## Net spin moment per atom and density of states near the Fermi level across crystals of space group I4/mmm

This table lists the net spin moment per atom and density of states near the Fermi level of 7 crystals of space group I4/mmm. We calculate all values with LDA in GPAW 26.7.0. All structures use geometries that PBEsol relaxed beforehand.

| crystal | net moment per atom (μB) | DOS within 0.2 eV of the Fermi level (states/eV per atom) |
|---|---|---|
| BaMn2Sb2 | 1.347 | 1.00 |
| CeAu2Si2 | 0.127 | 1.88 |
| TiAu2 | 0.000 | 0.71 |
| Fe2PdPt | 1.591 | 0.66 |
| FeCo2Pd | 1.566 | 1.01 |
| Ba2CuI2Cl4 | 0.000 | 0.25 |
| FePdPt2 | 0.933 | 0.99 |

Across these crystals, the density of states near the Fermi level and the net spin moment per atom do not relate in any obvious pattern. For the 3 crystals that contain palladium, the net spin moment per atom averages 1.363 μB, compared with 0.368 μB for the rest.